**Mean nearest-neighbour distance, density and elastic constant C33 computed for crystals of space group P3m1**

For 9 crystals of space group P3m1, the table gives the mean nearest-neighbour distance, density and elastic constant C33 as calculated in UPET 0.3.1 at the PET-MAD-S 1.6 level.

```
crystal	mean nearest-neighbour distance (Å)	density (g/cm³)	C33 (GPa)
AlIn2SbAs2	2.5817	5.13	108
Cd8Te4Se3S	2.6735	5.53	72
K2Ge2SbP	2.8436	3.64	45
Si4GeSn	2.4149	3.68	154
HgGeBi2	2.7940	7.99	56
Zn3HgTe2S2	2.4703	5.81	108
Hf2VCN2	2.1768	11.35	377
AlIn2Sb2P	2.6457	4.93	104
YGa2InN4	2.0324	5.89	270
```

There is a tendency for the mean nearest-neighbour distance to be smaller when the elastic constant C33 is higher. Hf2VCN2 and YGa2InN4 run counter to this tendency. The elastic constant C33 of Hf2VCN2 (377 GPa) exceeds that of YGa2InN4 (270 GPa), whereas the mean nearest-neighbour distance of Hf2VCN2 (2.1768 Å) is larger than that of YGa2InN4 (2.0324 Å). Of all entries, Hf2VCN2 has the highest elastic constant C33 (377 GPa) and K2Ge2SbP the lowest elastic constant C33 (45 GPa).

Keep in mind that such calculations do not show whether a crystal can be made. Some of the crystals listed exist only on paper.